## Calculated density of states near the Fermi level and mean nearest-neighbour distance of crystals that contain zirconium

Calculations with LDA in Quantum ESPRESSO gave density of states near the Fermi level and mean nearest-neighbour distance for 8 crystals that contain zirconium. The results are listed below. The mean atomic mass follows directly from the formula. It was not calculated.

```
crystal      structure  DOS within 0.2 eV of the Fermi level (states/eV per atom)  mean nearest-neighbour distance (Å)  mean atomic mass (u)
ZrTiPb2           Pmma                                                       0.53                                 2.91                138.37
ZrCrMo2           P2/m                                                       0.77                                 2.63                 83.78
Zr3Al3Cu2Pd      P-62m                                                       0.49                                 2.57                 65.35
ZrHfC2          P4/mmm                                                       0.14                                 2.30                 73.43
Zr2HfCN2        I4/mmm                                                       0.25                                 2.26                 66.83
Zr2MoN3          P-3m1                                                       0.49                                 2.20                 53.40
Zr2HfTiN4         Pmm2                                                       0.35                                 2.19                 58.10
ZrNbO4           P-4m2                                                       0.64                                 2.06                 41.35
```

ZrTiPb2 has the largest mean nearest-neighbour distance in the table, 2.91 Å. The smallest mean nearest-neighbour distance belongs to ZrNbO4, with 2.06 Å. Sorted by mean atomic mass, the crystals show a mostly rising mean nearest-neighbour distance. A crystal with a higher mean atomic mass usually has a larger mean nearest-neighbour distance. ZrHfC2 and Zr3Al3Cu2Pd break the trend. The mean atomic mass is higher for ZrHfC2 (73.43 u) than for Zr3Al3Cu2Pd (65.35 u). The mean nearest-neighbour distance is smaller for ZrHfC2 (2.30 Å) than for Zr3Al3Cu2Pd (2.57 Å).